Calculated maximum gap near the Fermi level and defect formation energy of sulfur interstitials

This table gives the maximum gap near the Fermi level and defect formation energy of 15 sulfur interstitials. The figures were calculated, using PBE+D3(BJ) within VASP 6.6.1.

```
crystal,crystal structure,defect,max. gap near the Fermi level (eV),defect formation energy (eV)
Al2SeS,P-6m2,"S interstitial, +1.5% biaxial strain in the (0001) plane, cell of 33 atoms",1.2,-1.0
Ga2SeS,R3m,"S interstitial, cell of 53 atoms",1.0,0.2
ZrHfS4,P2/m,"S interstitial, cell of 25 atoms",0.9,1.3
Ga8Se5S3,Cm,"S interstitial, cell of 33 atoms",0.9,0.2
WS2,R3m,"S interstitial, cell of 37 atoms",0.8,5.6
WMoS4,P-6m2,"S interstitial, −3% biaxial strain in the (0001) plane, cell of 25 atoms",0.7,3.2
HfS2,P6_3mc,"S interstitial, cell of 25 atoms",0.6,3.6
W4SeS7,P3m1,"S interstitial, cell of 49 atoms",0.5,1.8
ZrTiS4,P-3m1,"S interstitial, +1% biaxial strain in the (0001) plane, cell of 25 atoms",0.5,0.9
SnS2,CdI2 type,"S interstitial, +1% biaxial strain in the (0001) plane, cell of 28 atoms",0.5,2.2
TiSnS4,P3m1,"S interstitial, cell of 25 atoms",0.5,0.6
MoS2,P6_3/mmc,"S interstitial, cell of 25 atoms",0.5,2.7
W4Se7S,P3m1,"S interstitial, cell of 37 atoms",0.5,1.6
Pt2Sn2SeS7,P3m1,"S interstitial, cell of 37 atoms",0.4,0.9
Sb2TeSeS,R3m,"S interstitial, cell of 36 atoms",0.2,1.1
```

For the maximum gap near the Fermi level, the extremes are the S interstitial in Al2SeS (1.2 eV) and the S interstitial in Sb2TeSeS (0.2 eV), the former being the largest and the latter the smallest. In this table there is no clear relation between the defect formation energy and the maximum gap near the Fermi level.

Here the defects carry no charge, and the energies assume that atoms are exchanged with the pure elements.